Reading a table of crystals of space group P-3m1: elastic constant C11, maximum zone-centre phonon frequency without LO shift and Young's modulus

The table below lists the elastic constant C11, maximum zone-centre phonon frequency without LO shift and Young's modulus of 10 crystals of space group P-3m1, all calculated with PET-OMat-S in UPET.

| crystal | C11 (GPa) | max. phonon at Γ, no LO shift (cm⁻¹) | Young's modulus (GPa) |
|---|---|---|---|
| Cs2BaHfS4 | 44.7 | 261.17 | 31.0 |
| VCrBi2 | 97.6 | 214.74 | 81.3 |
| NiAgSb2 | 115.5 | 195.15 | 76.5 |
| Ni2TeSe | 142.0 | 223.50 | 65.1 |
| CoPd2Si6 | 197.4 | 366.58 | 106.4 |
| ZrCo2Si6 | 207.7 | 399.79 | 159.4 |
| ScAl2BiO6 | 237.1 | 807.70 | 196.9 |
| Mn3Zn2Co6Sb | 303.7 | 266.05 | 215.9 |
| MnCo2RuGe2 | 309.7 | 258.23 | 195.1 |
| Mn3Ga2Co6Sb | 329.2 | 265.53 | 236.4 |

No crystal in the table exceeds the Young's modulus of Mn3Ga2Co6Sb, which is 236.4 GPa, and none falls below that of Cs2BaHfS4, which is 31.0 GPa. Crystals with a higher elastic constant C11 tend, on the whole, to have a higher Young's modulus as well. This does not hold for every pair. Although the elastic constant C11 of Ni2TeSe (142.0 GPa) is higher than that of VCrBi2 (97.6 GPa), the Young's modulus of Ni2TeSe is lower: 65.1 GPa against 81.3 GPa.